### Crystals of four elements: mean nearest-neighbour distance, effective electron mass and effective hole mass

Using VASP 6.6.1 at the PBE level, we calculated the mean nearest-neighbour distance, effective electron mass and effective hole mass of 17 crystals of four elements. The values are listed below.

| crystal | structure | mean nearest-neighbour distance (Å) | electron mass (mₑ) | hole mass (mₑ) |
|---|---|---|---|---|
| BaLiPdH3 | P6_3/mmc | 2.04 | 0.4 | 0.5 |
| ZrSnPb2O6 | Amm2 | 2.12 | 0.5 | 0.7 |
| AlAuAsBr | R3m | 2.42 | 0.2 | 0.3 |
| Cs2Pb2I3Br3 | Pmm2 | 3.25 | 0.3 | 0.2 |
| Cs2Au2Br5Cl | Fmm2 | 2.75 | 0.3 | 0.3 |
| Ca2Zr2SO5 | Pmn2_1 | 2.19 | 0.9 | 1.4 |
| Al4In3As2P5 | Cm | 2.45 | 0.1 | 0.4 |
| ZnCdSn2O4 | P4mm | 2.16 | 0.2 | 0.5 |
| LuGaAg2O4 | P-1 | 2.08 | 0.4 | 1.4 |
| Mg3Cd3Te5Se | Cm | 2.75 | 0.1 | 0.4 |
| MgCd2HgS4 | Amm2 | 2.52 | 0.1 | 0.3 |
| CsRb5Br2O2 | I4/mmm | 3.04 | 0.3 | 0.9 |
| Rb2SnPbI6 | P4/mmm | 3.41 | 0.1 | 0.1 |
| Mg2ZnCdO4 | R3m | 2.17 | 0.2 | 1.2 |
| Si4GePbN8 | R3m | 1.89 | 0.3 | 1.0 |
| MgZnSi2O6 | Pmc2_1 | 1.85 | 0.4 | 5.9 |
| RbPbI2Br | P4/mmm | 3.35 | 0.2 | 0.2 |

There is a general tendency for the mean nearest-neighbour distance to fall as the effective hole mass rises: a larger effective hole mass mostly goes with a smaller mean nearest-neighbour distance. Ca2Zr2SO5 and BaLiPdH3 go against this tendency. The effective hole mass is larger for Ca2Zr2SO5 (1.4 mₑ) than for BaLiPdH3 (0.5 mₑ), whereas the mean nearest-neighbour distance of Ca2Zr2SO5, 2.19 Å, is larger than that of BaLiPdH3, 2.04 Å. CsRb5Br2O2 likewise does not follow the trend when set against AlAuAsBr. Its effective hole mass is larger (0.9 mₑ versus 0.3 mₑ), whereas its mean nearest-neighbour distance is larger (3.04 Å versus 2.42 Å). Of the crystals in the table, Rb2SnPbI6 has the largest mean nearest-neighbour distance (3.41 Å) and MgZnSi2O6 the smallest mean nearest-neighbour distance (1.85 Å). Bear in mind that these calculations say nothing about whether every crystal here can be synthesised. Some are known only as computed structures.